The table below lists the minimum direct gaps of 9 crystals that contain niobium, as calculated with PBEsol in CP2K. Before these calculations, the structures were relaxed with r2SCAN. Unlike the other columns, the mean atomic mass was not calculated but taken from the formula.

```
crystal             minimum direct gap (eV)  mean atomic mass (u)
MgNb2S4 (Pnnm)                          0.9                    48
Nb2O5 (I4/mmm)                          0.9                    38
NaNbO3 (Cmcm)                           1.7                    33
LuNbO4 (P-4m2)                          1.9                    55
YNbO4 (P-4m2)                           2.0                    41
MgTaNbO6 (P-42_1m)                      2.4                    44
NaNbO3 (R3c)                            2.8                    33
Nb2O5 (Pmmn)                            2.9                    38
Ba2Nb2O7 (C2/m)                         4.3                    52
```

In this table, mean atomic mass and minimum direct gap show no clear relation to each other.